## Results for sheets that contain tellurium: band gap and net spin moment per atom

The 6 sheets that contain tellurium in the following table were each treated with LDA in FLEUR MaX-R8.1, and the table shows the calculated band gap and net spin moment per atom. Each crystal structure was first relaxed with PBE, and the calculations were then performed on the relaxed structures.

<table>
<tr><th>crystal</th><th>band gap (eV)</th><th>net moment per atom (μB)</th></tr>
<tr><td>MnBi2Te2Se2</td><td>0.369</td><td>0.7</td></tr>
<tr><td>MnSb2Te2Se2</td><td>0.253</td><td>0.7</td></tr>
<tr><td>La2MnTe2Se2</td><td>0.574</td><td>0.7</td></tr>
<tr><td>VTeSe</td><td>0.000</td><td>0.2</td></tr>
<tr><td>HfVTe2Se2</td><td>0.000</td><td>0.2</td></tr>
<tr><td>VTe2</td><td>0.000</td><td>0.1</td></tr>
</table>

Of the crystals in the table, 3 contain vanadium. Their mean band gap is 0.000 eV, whereas that of the rest is 0.399 eV. If the crystals are compared in pairs, the one with the larger band gap usually also has the larger net spin moment per atom.